# Films with (11-20) faces compared by surface energy and mean nearest-neighbour distance

This table brings together 18 films with (11-20) faces and their surface energy and mean nearest-neighbour distance. The numbers come from PET-MAD-S 1.6 calculations run in UPET.

| crystal | crystal structure | film | surface energy (J/m²) | mean nearest-neighbour distance (Å) |
|---|---|---|---|---|
| SrLa(11-20) | WC type | 11.6 Å | 0.547 | 3.4392 |
| Lu(11-20) | hcp | 6.9 Å | 1.264 | 3.3122 |
| Ca2SbCl(11-20) | P3m1 | 9.2 Å | 0.529 | 2.8293 |
| Ga2InSb3(11-20) | P3m1 | 6.6 Å | 0.524 | 2.6734 |
| YSi2(11-20) | P6/mmm | 4.1 Å | 0.901 | 2.6067 |
| CuAg(11-20) | R-3m | 6.9 Å | 1.262 | 2.5810 |
| CdHgS2(11-20) | P3m1 | 4.2 Å | 0.283 | 2.4554 |
| InCuSeS(11-20) | R3m | 6.0 Å | 0.430 | 2.3435 |
| GeSn2C(11-20) | R3m | 7.7 Å | 0.669 | 2.2785 |
| GeSn4C3(11-20) | R3m | 7.5 Å | 1.098 | 2.1938 |
| ZrTaNb2N4(11-20) | P3m1 | 6.0 Å | 2.605 | 2.1044 |
| ZrHfTi2N4(11-20) | R-3m | 7.8 Å | 2.964 | 2.0779 |
| TiNbC(11-20) | P3m1 | 4.6 Å | 3.164 | 2.0526 |
| Y2ScGaN4(11-20) | R3m | 4.9 Å | 2.036 | 2.0402 |
| CaSb2O6(11-20) | P-31m | 7.9 Å | 1.502 | 1.9885 |
| CoPtO2(11-20) | R-3m | 8.4 Å | 2.143 | 1.8921 |
| Al2InN3(11-20) | P3m1 | 9.8 Å | 1.707 | 1.8895 |
| SiC2(11-20) | P3m1 | 7.3 Å | 2.346 | 1.6580 |

Looking down the surface energy column, the largest value belongs to TiNbC(11-20) (3.164 J/m²) and the smallest to CdHgS2(11-20) (0.283 J/m²). As a rule of thumb, the surface energy tends to be lower where the mean nearest-neighbour distance is larger. There are exceptions. Lu(11-20) goes against this: its mean nearest-neighbour distance is larger than that of InCuSeS(11-20) (3.3122 Å against 2.3435 Å), yet its surface energy is higher (1.264 J/m² against 0.430 J/m²).